**Calculated Fermi velocity and mean nearest-neighbour distance of crystals of two elements**

This table covers 11 crystals of two elements. For each, it gives the Fermi velocity and mean nearest-neighbour distance, calculated with optB88-vdW in Quantum ESPRESSO.

| crystal | structure | mean Fermi velocity (×10⁵ m/s) | mean nearest-neighbour distance (Å) |
|---|---|---|---|
| CuO | P4_2/mmc | 2.988 | 1.953 |
| CoSe | NiAs type | 3.061 | 2.458 |
| WSi2 | fluorite | 4.732 | 2.562 |
| MoAs | NiAs type | 4.977 | 2.564 |
| Ta2Mo | I4/mmm | 4.987 | 2.776 |
| NbAg | Cmmm | 5.277 | 2.733 |
| W2Mo | I4/mmm | 7.197 | 2.747 |
| WSi2 | P6/mmm | 8.145 | 2.552 |
| LiMg | CsCl type | 8.937 | 2.971 |
| AgAu3 | Cmmm | 11.971 | 2.928 |
| MgAg | CsCl type | 12.733 | 2.872 |

MgAg has the highest Fermi velocity, 12.733 ×10⁵ m/s. CuO has the lowest Fermi velocity, 2.988 ×10⁵ m/s. The mean nearest-neighbour distance largely follows the Fermi velocity. Crystals with a higher Fermi velocity mostly show a larger mean nearest-neighbour distance. WSi2 (P6/mmm) and Ta2Mo go against this trend. The Fermi velocity of WSi2 (P6/mmm) is higher (8.145 ×10⁵ m/s against 4.987 ×10⁵ m/s). Yet its mean nearest-neighbour distance is smaller: 2.552 Å against 2.776 Å. The 3 crystals that contain silver have a mean Fermi velocity of 9.994 ×10⁵ m/s. The others have a mean of 5.628 ×10⁵ m/s.